The values below are density, band gap and formation energy of 10 crystals of three elements, computed with TPSS as implemented in VASP 6.6.1.

\begin{tabular}{lrrr}
\hline
crystal & density (g/cm³) & band gap (eV) & formation energy (eV/atom) \\
\hline
Ag2AuSn (P3m1) & 11.438 & 0.000 & 0.0430 \\
Ni2SeS (R-3m) & 6.714 & 0.000 & -0.1507 \\
Pb4SeS3 (Pm-3m) & 7.599 & 0.385 & -0.5665 \\
Al4CuPt3 (R3) & 10.925 & 0.000 & -0.8358 \\
ZrTaC2 (P4/mmm) & 10.239 & 0.000 & -0.8813 \\
Al4NiPt3 (R3) & 11.071 & 0.000 & -0.9224 \\
Hf3Si3N8 (R3) & 7.443 & 2.822 & -1.1904 \\
CuPF4 (R-3m) & 3.873 & 0.685 & -1.2430 \\
SrRuO3 (cubic perovskite) & 6.308 & 0.000 & -1.8055 \\
YTiO3 (cubic perovskite) & 5.275 & 0.000 & -3.0696 \\
\hline
\end{tabular}

Of all entries, Ag2AuSn has the highest density, 11.438 g/cm³, and CuPF4 the lowest, 3.873 g/cm³. Where the density is higher, the formation energy is usually higher too. Against this tendency, Al4NiPt3 combines a higher density than Ni2SeS (11.071 g/cm³ against 6.714 g/cm³) with a formation energy that is lower (−0.9224 eV/atom against −0.1507 eV/atom).